Crystals with the Heusler structure and their calculated elastic constant C11 and mean nearest-neighbour distance

In the table below are the elastic constant C11 and mean nearest-neighbour distance of 20 crystals with the Heusler structure. These values were not taken from elsewhere but calculated by us with MACE-MPA-0 in MACE 0.3.16.

```
crystal  C11 (GPa)  mean nearest-neighbour distance (Å)
TiFe2C      607.79                                 2.31
Al2RhRu     412.77                                 2.60
VAlFe2      365.00                                 2.48
RuWGe2      346.09                                 2.67
AlFeCo2     294.16                                 2.48
TiTaRu2     287.27                                 2.70
FeCo2Si     276.42                                 2.43
VMn2Al      274.67                                 2.51
InFeCo2     212.17                                 2.59
TiAl2Ni     199.89                                 2.62
Al2CuRh     186.39                                 2.59
MnInCu2     127.84                                 2.70
AlCoAg2     117.50                                 2.70
LiZn2Ru     107.05                                 2.62
LiPd2Sn     105.59                                 2.75
Li2TiAl      92.85                                 2.67
Mg2AuAs      84.04                                 2.91
CoAg2Sn      84.01                                 2.83
Lu2MgGa      78.00                                 3.11
LiAg2Sn      61.46                                 2.88
```

Among these crystals, Lu2MgGa has the largest mean nearest-neighbour distance, at 3.11 Å, while TiFe2C has the smallest, at 2.31 Å. As the mean nearest-neighbour distance becomes larger, the elastic constant C11 generally becomes lower, though a few crystals may depart from this pattern.

The comparison between Al2RhRu and FeCo2Si runs the other way. Although the mean nearest-neighbour distance of Al2RhRu is larger, at 2.60 Å against 2.43 Å, its elastic constant C11 is higher, at 412.77 GPa against 276.42 GPa. Another pair that departs from the tendency is RuWGe2 and InFeCo2. Although the mean nearest-neighbour distance of RuWGe2 is larger, at 2.67 Å compared with 2.59 Å, its elastic constant C11 is higher, with 346.09 GPa against 212.17 GPa for InFeCo2. The elastic constant C11 of Al2RhRu and of LiZn2Ru differs clearly (412.77 GPa and 107.05 GPa) even though their mean nearest-neighbour distance is nearly identical (2.60 Å and 2.62 Å).